Calculated maximum atomic spin moment and gap between filled and empty levels for vanadium-doped crystals that contain selenium

Each of the 6 vanadium-doped crystals that contain selenium in the table was calculated with PBEsol in VASP, and the columns give the maximum atomic spin moment and gap between filled and empty levels that came out.

\begin{tabular}{lrrrr}
\hline
crystal & crystal structure & defect & max. spin moment of an atom (μB) & gap between filled and empty levels (eV) \\
\hline
Ge2Se3S & C2 & V-doped, cell of 36 atoms & 0.9 & 0.6 \\
ZrSeS2 & – & V-doped, sheet, cell of 32 atoms & 1.0 & 0.3 \\
CdCu2SnSe4 & I-42m & V-doped, cell of 32 atoms & 1.2 & 0.0 \\
Cu2ZnSnSe4 & I-4 & V-doped, cell of 32 atoms & 1.3 & 0.0 \\
GaCuSe2 & I-42d & V-doped, cell of 32 atoms & 1.9 & 0.1 \\
ZnCd3Se4 & P-43m & V-doped, cell of 32 atoms & 2.3 & 0.0 \\
\hline
\end{tabular}

If you compare two crystals from the table, the one with the larger maximum atomic spin moment usually has the smaller gap between filled and empty levels. An example that breaks the trend is V-doped GaCuSe2, which has a larger maximum atomic spin moment than V-doped CdCu2SnSe4 (1.9 μB and 1.2 μB) but a gap between filled and empty levels that is larger (0.1 eV and 0.0 eV). If we split the table into the 3 crystals that contain copper and the rest, the mean gap between filled and empty levels comes out at 0.0 eV and 0.3 eV respectively.